The volume per atom and density of crystals of two elements

For this comparison I took 6 crystals of two elements and calculated their volume per atom and density with PET-OMat-S, using UPET. The mean atomic mass is not a result of the calculations. I read it off the formula.

\begin{tabular}{lrrrr}
\hline
crystal & structure & volume per atom (Å³) & mean atomic mass (u) & density (g/cm³) \\
\hline
Ge5Sn & P3m1 & 26.0 & 80.31 & 5.1 \\
Si3Sn & Fm-3m & 18.2 & 50.74 & 4.6 \\
Mn2Ga5 & P4/mbm & 14.9 & 65.50 & 7.3 \\
AlIr & P3m1 & 14.6 & 109.60 & 12.5 \\
Hf4C3 & I4/mmm & 14.2 & 107.14 & 12.5 \\
FeMo & Cmme & 13.8 & 75.90 & 9.1 \\
\hline
\end{tabular}

I see a general tendency for the density to be lower when the volume per atom is larger. It is a tendency, not a law. AlIr and FeMo break the pattern. With 14.6 Å³, AlIr has the larger volume per atom (against 13.8 Å³ for FeMo), while its density of 12.5 g/cm³ is higher than the 9.1 g/cm³ of FeMo. I find the comparison between AlIr and FeMo instructive. AlIr packs its atoms less tightly, but each weighs 109.60 u on average, against 75.90 u for FeMo. Since density is the mean atomic mass divided by the volume per atom, that heavier mass is what makes AlIr the denser crystal.